**Mean nearest-neighbour distance and density for a set of crystals of space group Cm that contain oxygen**

The table below gives mean nearest-neighbour distance and density for 13 crystals of space group Cm that contain oxygen, calculated with PBEsol using VASP. The mean atomic mass in the table is not a result of the calculations. It follows directly from the formula.

| crystal | mean nearest-neighbour distance (Å) | mean atomic mass (u) | density (g/cm³) |
|---|---|---|---|
| In2Cd3SnO8 | 2.108 | 58.11 | 6.76 |
| Mg3Zn3Cd2O8 | 1.992 | 38.87 | 5.01 |
| MgZnCdO3 | 2.006 | 41.68 | 5.25 |
| KPH2SO3 | 1.503 | 19.02 | 2.23 |
| Mn3TlAuO8 | 1.921 | 53.40 | 7.77 |
| LaLu5ScAlO12 | 2.033 | 63.88 | 8.14 |
| La2ScAlO6 | 2.021 | 44.58 | 4.92 |
| LuGa3O6 | 1.889 | 48.01 | 6.86 |
| LaLuY2O6 | 2.245 | 58.77 | 7.09 |
| TiCrCO | 2.002 | 31.97 | 5.69 |
| GaPN2O | 1.654 | 28.94 | 4.06 |
| La4B2NO4 | 1.932 | 59.57 | 7.00 |
| GeSn3O8 | 1.979 | 46.40 | 5.94 |

The highest density here is that of LaLu5ScAlO12, 8.14 g/cm³, and the lowest is that of KPH2SO3, 2.23 g/cm³. As a rule, the density is higher where the mean atomic mass is higher. This is a tendency, not a strict law. La2ScAlO6 and TiCrCO are an example where the tendency fails: the mean atomic mass of La2ScAlO6 is higher (44.58 u against 31.97 u), and still its density, 4.92 g/cm³, is lower than the 5.69 g/cm³ found for TiCrCO. For La2ScAlO6 the atoms are heavier than for TiCrCO, but they are spread over more space (15.036 Å³ per atom against 9.332 Å³). This makes La2ScAlO6 the less dense one. The mean density is 7.36 g/cm³ among the 3 crystals that contain lutetium and 5.46 g/cm³ among the others.